**Computed minimum direct gaps for crystals that contain aluminium**

Calculated with LAK in VASP 6.6.1, the minimum direct gaps of 11 crystals that contain aluminium are collected in the table below. Structures used here come from an earlier relaxation with r2SCAN. From the formula alone follows the mean atomic mass, which is therefore not a calculated quantity.

```
crystal	structure	minimum direct gap (eV)	mean atomic mass (u)
LaLuAl2O6	P4/mmm	4.38	46.38
LuAlO3	Imma	5.32	49.99
NbAlO4	P2_1/c	2.59	30.65
ScAlCO	R-3m	1.61	24.99
AlGa3InSb5	R3m	0.45	95.98
Mg2Sc3AlO8	R-3m	4.99	24.18
AlIn5As4P2	Pmm2	1.14	80.23
LuYAl2O6	R3	5.12	41.38
Y2AlGaN4	P3m1	2.44	41.32
CsRbAl2Cl6	F-43m	2.96	48.50
LuScAl2O6	P2_1/c	3.86	36.99
```

Of all entries, LuAlO3 shows the largest minimum direct gap and AlGa3InSb5 the smallest, with 5.32 eV and 0.45 eV respectively. No clear link between the minimum direct gap and the mean atomic mass appears among these crystals. Of the entries, 4 contain lutetium, and their mean minimum direct gap is 4.67 eV, compared with 2.31 eV for the remaining crystals.

It remains open from calculations of this kind whether all these crystals can be made, since some exist only on paper.